**Crystals that contain palladium: calculated maximum instantaneous d-shell moment and quasiparticle mass enhancement**

Calculations with PBEsol+DMFT in w2dynamics have given us the maximum instantaneous d-shell moment and quasiparticle mass enhancement of 11 crystals that contain palladium, which are set out in the table below. All calculations start from structures that had previously been relaxed with PBEsol. The calculations assume a paramagnet at 600 K.

```
crystal               max. instantaneous moment of a d shell (μB)  mass enhancement
Co2PdPt (Pmmm)                                               1.88              4.30
TiPd (P2_1/m)                                                1.67              1.26
Co6CuPd (Pmm2)                                               1.65              2.30
Ni2Pd (CdI2 type)                                            1.05              2.78
NiPd2Sn (P4/mmm)                                             0.99              1.79
HfAlPd2 (I4/mmm)                                             0.79              1.01
PdSnH6 (R-3)                                                 0.78              1.01
Pd2Si (antifluorite)                                         0.76              1.02
HfAlPd2 (P4/mmm)                                             0.74              1.01
AuPd3 (Cmmm)                                                 0.70              1.20
AgPd3 (Cmmm)                                                 0.69              1.19
```

The maximum instantaneous d-shell moment ranges from 0.69 μB for AgPd3 up to 1.88 μB for Co2PdPt. There is a general tendency for the quasiparticle mass enhancement to be larger where the maximum instantaneous d-shell moment is larger, even if not every crystal follows it. Against this trend, HfAlPd2 (I4/mmm) combines a larger maximum instantaneous d-shell moment than AuPd3 (0.79 μB versus 0.70 μB) with a quasiparticle mass enhancement that is smaller (1.01 versus 1.20).